# Tungsten vacancies compared by outward shift of the neighbours, maximum shift of a host atom and defect formation energy

The table lists the outward shift of the neighbours, maximum shift of a host atom and defect formation energy of 12 tungsten vacancies. All values were calculated with r2SCAN+rVV10 in the unnamed plane-wave code.

<table>
<tr><th>crystal</th><th>crystal structure</th><th>defect</th><th>mean outward shift of neighbours (Å)</th><th>max. shift of a host atom (Å)</th><th>defect formation energy (eV)</th></tr>
<tr><td>WO3</td><td>P4/nmm</td><td>W vacancy, cell of 31 atoms</td><td>-0.117</td><td>0.830</td><td>9.34</td></tr>
<tr><td>W2Mo2Te7Se</td><td>Pm</td><td>W vacancy (next to 2 Se, 4 Te and 2 W), cell of 23 atoms</td><td>0.052</td><td>0.599</td><td>2.24</td></tr>
<tr><td>W4Se7S</td><td>Pm</td><td>W vacancy (site 2 of 4), cell of 23 atoms</td><td>0.015</td><td>0.450</td><td>4.98</td></tr>
<tr><td>W4Te7Se</td><td>Cm</td><td>W vacancy (site 2 of 4), cell of 23 atoms</td><td>-0.050</td><td>0.381</td><td>2.56</td></tr>
<tr><td>WMoSe2S2</td><td>P3m1</td><td>W vacancy (next to 6 S), cell of 35 atoms</td><td>0.039</td><td>0.327</td><td>5.73</td></tr>
<tr><td>WMoTe2S2</td><td>P-6m2</td><td>W vacancy, −1.6% biaxial strain in the (0001) plane, cell of 23 atoms</td><td>-0.100</td><td>0.296</td><td>2.22</td></tr>
<tr><td>WTeS</td><td>P-6m2</td><td>W vacancy (next to 6 S), cell of 35 atoms</td><td>0.195</td><td>0.232</td><td>5.08</td></tr>
<tr><td>WMoTe2Se2</td><td>P3m1</td><td>W vacancy (site 1 of 2), cell of 35 atoms</td><td>-0.014</td><td>0.186</td><td>3.44</td></tr>
<tr><td>WMoC</td><td>P2_12_12</td><td>W vacancy, cell of 23 atoms</td><td>-0.064</td><td>0.131</td><td>2.29</td></tr>
<tr><td>WSe2</td><td>P6_3/mmc</td><td>W vacancy, cell of 23 atoms</td><td>0.011</td><td>0.120</td><td>5.04</td></tr>
<tr><td>NbWSe4</td><td>P-6m2</td><td>W vacancy, cell of 23 atoms</td><td>0.040</td><td>0.106</td><td>4.82</td></tr>
<tr><td>NbW3Se8</td><td>P-6m2</td><td>W vacancy (site 2 of 2), cell of 35 atoms</td><td>0.031</td><td>0.058</td><td>5.13</td></tr>
</table>

These data show no clear trend of maximum shift of a host atom with outward shift of the neighbours. Of all entries, the W vacancy in WTeS shows the largest outward shift of the neighbours (0.195 Å). The smallest outward shift of the neighbours belongs to the W vacancy in WO3 (-0.117 Å). All defects here carry no charge. Atoms are exchanged with the pure elements in computing their energies.